**Crystals of space group P-31m that contain carbon: lattice parameter c and mean nearest-neighbour distance**

Listed below are 7 crystals of space group P-31m that contain carbon together with their lattice parameter c and mean nearest-neighbour distance, each obtained from an LDA calculation in VASP.

| crystal | c (Å) | mean nearest-neighbour distance (Å) |
|---|---|---|
| V6CN2 | 4.46 | 1.965 |
| Nb2C | 4.90 | 2.161 |
| Ta6CN2 | 4.89 | 2.142 |
| W2C | 4.72 | 2.086 |
| Ta2C | 4.87 | 2.159 |
| Mo2C | 4.71 | 2.082 |
| Nb6CN2 | 4.94 | 2.155 |

Of the crystals listed, Nb6CN2 has the largest lattice parameter c, at 4.94 Å, and V6CN2 the smallest lattice parameter c, at 4.46 Å. The lattice parameter c and the mean nearest-neighbour distance broadly rise together: entries whose lattice parameter c is larger mostly have a mean nearest-neighbour distance that is larger too. One departure from the trend involves Ta6CN2 and Ta2C. The lattice parameter c is 4.89 Å for Ta6CN2 and 4.87 Å for Ta2C, whereas the mean nearest-neighbour distance is 2.142 Å and 2.159 Å respectively, so the mean nearest-neighbour distance of Ta6CN2 is smaller despite its larger lattice parameter c. Along the series V6CN2 4.46 Å, Nb6CN2 4.94 Å, Ta6CN2 4.89 Å, in which a single element is replaced by the one below it in the same group, the lattice parameter c neither rises nor falls consistently.